**Density and lattice parameter a of crystals of space group I4_1/a: calculated values**

Calculations with SevenNet-0 in SevenNet 0.13.0 gave the density and lattice parameter a for 13 crystals of space group I4_1/a, which are tabulated below.

```
crystal  density (g/cm³)   a (Å)
Li4HN              1.207  4.8698
NaIO4              3.918  5.4643
CaMoO4             4.085  5.3033
RbReO4             4.616  6.0032
MgNi2O4            4.756  5.9741
TiGeO4             5.160  4.7338
Mn2CdO4            5.440  6.4068
LaNbO4             5.636  5.4456
ZrGeO4             5.814  4.9282
HfGeSe4            6.772  6.4083
BiAsO4             7.346  5.1586
WPbO4              7.992  5.5642
HfGeO4             8.280  4.8884
```

The values gave no indication of a clear link between the density and the lattice parameter a.